## Computed work function and density of states near the Fermi level across films that contain silicon

Below are 16 films that contain silicon with their work function and density of states near the Fermi level. All values were calculated in CP2K at the optB88-vdW level. Before these runs the structures were relaxed with a different method, r2SCAN.

<table>
<tr><th>crystal</th><th>crystal structure</th><th>film</th><th>work function (eV)</th><th>DOS within 0.2 eV of the Fermi level (states/eV per atom)</th></tr>
<tr><td>BaPt4Si4(001)</td><td>I4/m</td><td>6.9 Å</td><td>4.26</td><td>0.4</td></tr>
<tr><td>VWSi4(010)</td><td>Cmmm</td><td>3.9 Å</td><td>4.54</td><td>1.2</td></tr>
<tr><td>Sc2Pt3Si2(010)</td><td>Pbam</td><td>13.0 Å</td><td>3.77</td><td>0.4</td></tr>
<tr><td>TiRu2Si(110)</td><td>Heusler</td><td>10.5 Å</td><td>4.60</td><td>0.4</td></tr>
<tr><td>ZrWSi2(010)</td><td>Pmc2_1</td><td>14.9 Å</td><td>3.77</td><td>0.6</td></tr>
<tr><td>MgIr2Si(110)</td><td>Heusler</td><td>8.4 Å</td><td>4.78</td><td>0.5</td></tr>
<tr><td>HfReSi(10-10)</td><td>P-62m</td><td>6.0 Å</td><td>4.49</td><td>0.6</td></tr>
<tr><td>TiTa2Si2(100)</td><td>P4/mbm</td><td>9.9 Å</td><td>4.49</td><td>0.8</td></tr>
<tr><td>TiSi2(110)</td><td>Fddd</td><td>8.2 Å</td><td>4.21</td><td>0.6</td></tr>
<tr><td>WMoSi4(110)</td><td>P4/mmm</td><td>4.5 Å</td><td>4.67</td><td>0.6</td></tr>
<tr><td>HfMo2Si6(001)</td><td>C222</td><td>6.5 Å</td><td>4.46</td><td>0.5</td></tr>
<tr><td>NbWSi2Ge2(100)</td><td>C2/m</td><td>12.2 Å</td><td>4.40</td><td>0.6</td></tr>
<tr><td>NiSi(100)</td><td>Pmmn</td><td>13.3 Å</td><td>4.85</td><td>0.3</td></tr>
<tr><td>WSiGe(100)</td><td>I4mm</td><td>4.9 Å</td><td>4.83</td><td>0.5</td></tr>
<tr><td>TaSiC2(11-20)</td><td>R3m</td><td>9.6 Å</td><td>4.30</td><td>0.3</td></tr>
<tr><td>Pd6Si2Ge(10-10)</td><td>P-62m</td><td>17.0 Å</td><td>4.73</td><td>0.2</td></tr>
</table>

Between the density of states near the Fermi level and the work function there is no clear connection in this set.